For 6 point defects in crystals that contain gallium, defect formation energy and gap between filled and empty levels were calculated with PBE using SIESTA and are tabulated below.

```json
[
  {"crystal": "Al5GaIn2N8", "crystal structure": "P3m1", "defect": "In-on-Al antisite (site 5 of 5), cell of 48 atoms", "defect formation energy (eV)": 3.12, "gap between filled and empty levels (eV)": 1.1},
  {"crystal": "Al5GaN6", "crystal structure": "Cm", "defect": "Ga interstitial, cell of 37 atoms", "defect formation energy (eV)": 9.83, "gap between filled and empty levels (eV)": 0.0},
  {"crystal": "Al2Ga3P3N2", "crystal structure": "R3m", "defect": "Ga-on-Al antisite (next to 1 N), cell of 30 atoms", "defect formation energy (eV)": 0.82, "gap between filled and empty levels (eV)": 0.0},
  {"crystal": "AlGa2As2P", "crystal structure": "Imm2", "defect": "P-on-Ga antisite, cell of 30 atoms", "defect formation energy (eV)": 2.48, "gap between filled and empty levels (eV)": 0.4},
  {"crystal": "AlGa2Sb2As", "crystal structure": "Imm2", "defect": "Sb-on-As antisite, cell of 30 atoms", "defect formation energy (eV)": 0.45, "gap between filled and empty levels (eV)": 0.3},
  {"crystal": "Ga2AsP", "crystal structure": "R3m", "defect": "As vacancy, cell of 27 atoms", "defect formation energy (eV)": 2.92, "gap between filled and empty levels (eV)": 0.0}
]
```

No clear link between defect formation energy and gap between filled and empty levels appears in these data. The defects are neutral, and their energies refer to atoms exchanged with the pure elements.